# Calculated formation energy, effective electron mass and band gap of crystals of space group P2_1/c

This section reports the formation energy, effective electron mass and band gap of 14 crystals of space group P2_1/c. The values were computed at the r2SCAN level using VASP. The column of mean atomic masses is derived from the formula, not from the calculations.

| crystal | formation energy (eV/atom) | mean atomic mass (u) | electron mass (mₑ) | band gap (eV) |
|---|---|---|---|---|
| TaIrO4 | -1.961 | 72.86 | 0.834 | 0.57 |
| CaCdC2O6 | -1.971 | 27.25 | 0.770 | 4.44 |
| RbBS3 | -0.862 | 38.49 | 1.558 | 2.72 |
| CuBO2 | -1.691 | 26.59 | 1.193 | 1.82 |
| NaSb | -0.455 | 72.38 | 0.298 | 0.70 |
| K2SnI6 | -1.150 | 106.48 | 0.687 | 1.17 |
| RbAuCl4 | -1.125 | 70.71 | 1.111 | 1.67 |
| RbBSe3 | -0.670 | 66.64 | 1.031 | 1.88 |
| Zn2SiSnO6 | -2.002 | 37.35 | 0.265 | 2.95 |
| CsSb | -0.613 | 127.34 | 0.468 | 0.79 |
| Sn2O3 | -1.588 | 57.08 | 0.889 | 1.54 |
| SiS2O6 | -1.698 | 20.91 | 1.976 | 5.94 |
| K2SnCl6 | -1.708 | 45.51 | 0.778 | 3.40 |
| ScTaO4 | -3.485 | 48.32 | 0.683 | 3.11 |

The band gap and the mean atomic mass tend to move in opposite directions. The tendency does not hold for K2SnCl6 and CuBO2. Of the two, K2SnCl6 has the larger band gap, at 3.40 eV compared with 1.82 eV. Its mean atomic mass, however, is higher: 45.51 u compared with 26.59 u. The band gap ranges from 0.57 eV for TaIrO4 to 5.94 eV for SiS2O6.